Calculated minimum direct gaps for crystals that contain sulfur

Using CP2K 2026.2 and the PBE method, we computed the minimum direct gaps for 16 crystals that contain sulfur, and the table gathers them in one place. The crystal structures used here had been relaxed beforehand with a different method, LDA. The mean atomic mass was not computed in the calculations but derived from the formula. Whether every crystal listed here can actually be made is a question these calculations do not answer, and some of them have so far existed only in theory.

| crystal | minimum direct gap (eV) | mean atomic mass (u) |
|---|---|---|
| PdPtSe2S2 (P2_1/c) | 0.5 | 87.3 |
| NaVSeS (P-6m2) | 0.2 | 46.2 |
| BaS (rock salt) | 2.3 | 84.7 |
| ZrSnPb2S2O4 (I4/m) | 1.0 | 75.2 |
| SrSnS2 (P2_1/c) | 1.2 | 67.6 |
| FeS2 (Pa-3) | 0.3 | 40.0 |
| Al2CdS4 (I-4) | 3.1 | 42.1 |
| Mg8SeS7 (P3m1) | 2.9 | 31.1 |
| K2PtS2 (Immm) | 1.9 | 67.5 |
| AgGaS2 (I-42d) | 1.0 | 60.4 |
| Ga2S3 (Imm2) | 1.5 | 47.1 |
| Mg2ZrSnS2O4 (I4/m) | 1.6 | 38.7 |
| NaNbSeS (P-6m2) | 0.9 | 56.7 |
| NaAg2PS4 (I-42m) | 2.2 | 49.7 |
| Li2SnBiAsS6 (P3) | 1.3 | 55.4 |
| Sc2CdS4 (I-4) | 2.7 | 47.2 |

Of all the crystals in the table, Al2CdS4 has the largest minimum direct gap, at 3.1 eV, and NaVSeS has the smallest, at 0.2 eV. The mean atomic mass does not appear to follow the minimum direct gap in any clear way for this set of crystals.